**Table of maximum gap near the Fermi level, change in volume per atom and distance to the site's neighbours for point defects in crystals that contain aluminium**

Listed are 17 point defects in crystals that contain aluminium with their maximum gap near the Fermi level, change in volume per atom and distance to the site's neighbours, as calculated in GPAW with r2SCAN.

| crystal | crystal structure | defect | max. gap near the Fermi level (eV) | change in volume (%) | mean distance to neighbours (Å) |
|---|---|---|---|---|---|
| AlInAsP | R3m | Pb-doped, cell of 28 atoms | 1.0 | 2.983 | 2.77 |
| AlGa2Sb3 | Cm | 16.7% Te | 0.6 | 2.417 | 2.76 |
| AlCuTeS | I2_12_12_1 | Cd-doped, cell of 32 atoms | 1.1 | 1.264 | 2.65 |
| AlGa2As3 | P6_3mc | In-doped, cell of 36 atoms | 1.1 | 1.202 | 2.60 |
| AlAs | zinc blende | Se-doped, cell of 32 atoms | 1.7 | -0.164 | 2.57 |
| GaAlAs2 | Cm | Se-doped, cell of 32 atoms | 1.5 | 0.855 | 2.56 |
| ZnAl2Se4 | I-4 | 25% Ge | 1.1 | 2.321 | 2.54 |
| Al3Ga2As5 | R3m | Ge-doped, cell of 30 atoms | 0.9 | 0.766 | 2.52 |
| Al3As2P | I-4m2 | S-doped, cell of 30 atoms | 1.8 | -0.539 | 2.45 |
| Al4BSbAs4 | Cm | 25% Zn | 0.4 | -1.589 | 2.45 |
| Al2AsP | R3m | Ge-doped, cell of 28 atoms | 1.4 | 0.401 | 2.44 |
| Al2GaAs3 | P3m1 | 11.1% Si | 1.3 | -0.056 | 2.41 |
| InAlN2 | Cm | S-doped, cell of 36 atoms | 1.5 | 3.777 | 2.39 |
| ScAl3C3 | P6_3/mmc | Sn-doped, cell of 42 atoms | 0.4 | 1.471 | 2.17 |
| AlN | wurtzite | 25% C | 2.9 | 4.433 | 2.00 |
| Al2SiO5 | Pnma | Ge-doped, cell of 32 atoms | 5.4 | 1.415 | 1.74 |
| Al2B3N5 | Cm | 20% C | 1.8 | 1.858 | 1.56 |

At the top of the range in change in volume per atom stood AlN with 25% C with 4.433 %, and at the bottom Al4BSbAs4 with 25% Zn with -1.589 %. Across these crystals, the distance to the site's neighbours showed no clear dependence on the change in volume per atom.